Using FLEUR at the PBE level, we obtained the net spin moment per atom and degree of spin polarisation near the Fermi level of 11 crystals that contain niobium, as listed below. Structural relaxation had been carried out beforehand with PBEsol.

```
crystal,net moment per atom (μB),degree of spin polarisation (%)
NbCoNiRu (Pmmm),0.22,1.4
NbCrN2 (P4/mmm),0.56,1.8
NbCrN2 (R-3m),0.46,3.0
NbCrCN (R3m),0.47,4.5
TaNb2VN4 (P4/mmm),0.11,9.8
NbCrSiC (R3m),0.11,12.4
Nb2CrFe (P4/mmm),0.07,17.9
Nb2VN3 (Immm),0.17,20.2
NbCr4N5 (Immm),0.98,40.9
Ba2NbVO6 (P4/mmm),0.16,45.3
NbVO4 (Cmmm),0.30,82.7
```

At 0.98 μB, the net spin moment per atom of NbCr4N5 is the largest in the table. That of Nb2CrFe, 0.07 μB, is the smallest. Comparing the net spin moment per atom with the degree of spin polarisation near the Fermi level across the table reveals no clear trend.